For 18 crystals of space group I-4m2, the minimum optical phonon frequency and transverse speed of sound below were calculated with PET-MAD-S 1.6 in UPET.

```
crystal	min. optical phonon at Γ (cm⁻¹)	transverse speed of sound (km/s)
Si5Sn	96.2	3.8
Al2Ga2B3As7	60.4	3.6
WMoC	109.7	3.3
Be5TeS4	95.2	4.2
Hf4CN2	127.2	3.3
In2CuAsS2	50.9	2.3
AlCuPt2	103.6	1.8
Si4GeC5	186.0	6.7
Al5As4P	76.4	3.5
Al2BAs2P	123.0	4.0
Be2Cd3Se4S	23.0	2.2
ScBSe3	42.3	3.0
Mg3Hg2S5	24.8	2.0
AlGa4P5	77.4	3.6
Ga5As4P	62.4	2.9
VMoC	143.7	3.6
TiMoC	143.2	3.9
Au4IN	45.3	1.2
```

The minimum optical phonon frequency ranges from 23.0 cm⁻¹ for Be2Cd3Se4S to 186.0 cm⁻¹ for Si4GeC5. Where the transverse speed of sound is higher, the minimum optical phonon frequency is mostly higher as well.

Al2Ga2B3As7 runs against this: its transverse speed of sound is higher than that of AlCuPt2 (3.6 km/s against 1.8 km/s), but its minimum optical phonon frequency is lower (60.4 cm⁻¹ against 103.6 cm⁻¹). Mean minimum optical phonon frequency: 142.0 cm⁻¹ for the 5 crystals that contain carbon, 67.8 cm⁻¹ for the rest.